The density and mean nearest-neighbour distance of crystals of three elements

The following table holds results for 12 crystals of three elements, namely their density and mean nearest-neighbour distance. These were computed with PET-MAD-S 1.6 in UPET. No calculation is involved in the mean atomic mass, which is obtained from the formula.

| crystal | structure | mean atomic mass (u) | density (g/cm³) | mean nearest-neighbour distance (Å) |
|---|---|---|---|---|
| TiWN2 | P-6m2 | 64.93 | 10.885 | 2.1349 |
| ZrIn3N4 | Pm-3m | 61.46 | 8.096 | 2.3274 |
| Pb6TeS5 | P2/m | 127.59 | 7.539 | 3.0008 |
| YRu2Si2 | I4/mmm | 69.44 | 7.021 | 2.5203 |
| LiRhO2 | R-3m | 35.46 | 6.315 | 2.0844 |
| BaCuSb | P6_3/mmc | 107.55 | 6.112 | 2.9613 |
| In5As4N | R3m | 88.78 | 5.758 | 2.4909 |
| GaIn4As5 | Cm | 90.36 | 5.491 | 2.5830 |
| Sc6CoTe2 | P-62m | 64.87 | 4.991 | 2.8387 |
| CaCuAs | P6_3/mmc | 59.52 | 4.972 | 2.6399 |
| Mg3ZnO4 | Pmmm | 25.29 | 4.471 | 2.1019 |
| Al4As3P | Cm | 45.46 | 3.384 | 2.4189 |

Of the crystals in the table, Pb6TeS5 has the largest mean nearest-neighbour distance, at 3.0008 Å, and LiRhO2 has the smallest, at 2.0844 Å. Across most of the table, the crystals with a higher mean atomic mass are also the ones with a larger mean nearest-neighbour distance. One exception is TiWN2 compared with CaCuAs: its mean atomic mass is higher, 64.93 u against 59.52 u, but its mean nearest-neighbour distance of 2.1349 Å is smaller than the 2.6399 Å of CaCuAs. A further exception concerns In5As4N and Sc6CoTe2. In5As4N has the higher mean atomic mass of the two (88.78 u against 64.87 u), yet its mean nearest-neighbour distance of 2.4909 Å is smaller than the 2.8387 Å of Sc6CoTe2. A similar mean atomic mass does not mean a similar mean nearest-neighbour distance here. The mean atomic mass is 64.93 u for TiWN2 and 64.87 u for Sc6CoTe2, while the mean nearest-neighbour distance is 2.1349 Å and 2.8387 Å.